### Calculated effective electron mass and density of crystals of 5 elements

The 10 crystals of 5 elements in the table are listed with their effective electron mass and density. These were obtained from calculations with PBE in VASP 6.6.1.

| crystal | structure | electron mass (mₑ) | density (g/cm³) |
|---|---|---|---|
| Al4Ga4As5PN2 | Cm | 0.09 | 4.386 |
| Na4Zn2GeSnO8 | P-1 | 0.30 | 4.942 |
| Na4MgTe2BrCl | I4mm | 0.32 | 3.279 |
| YScAl2Ga2N6 | Pmm2 | 0.34 | 5.366 |
| BaLiLuTeO6 | F-43m | 0.36 | 7.178 |
| BaCaLuAsO6 | P4/nmm | 0.39 | 6.627 |
| SiGe3C2S2O2 | P1 | 0.44 | 3.458 |
| Ba4Zn2Bi2AsP | Cm | 0.46 | 5.831 |
| BaSrHfTiO6 | Pmm2 | 0.70 | 6.641 |
| CsScWMoO8 | P3m1 | 1.25 | 3.848 |

Sorting by the effective electron mass does not give any clear pattern in the density. The 6 crystals that contain oxygen have a mean effective electron mass of 0.57 mₑ. The others have a mean of 0.30 mₑ. In the table, CsScWMoO8 has the largest effective electron mass, at 1.25 mₑ, and Al4Ga4As5PN2 has the smallest effective electron mass, at 0.09 mₑ.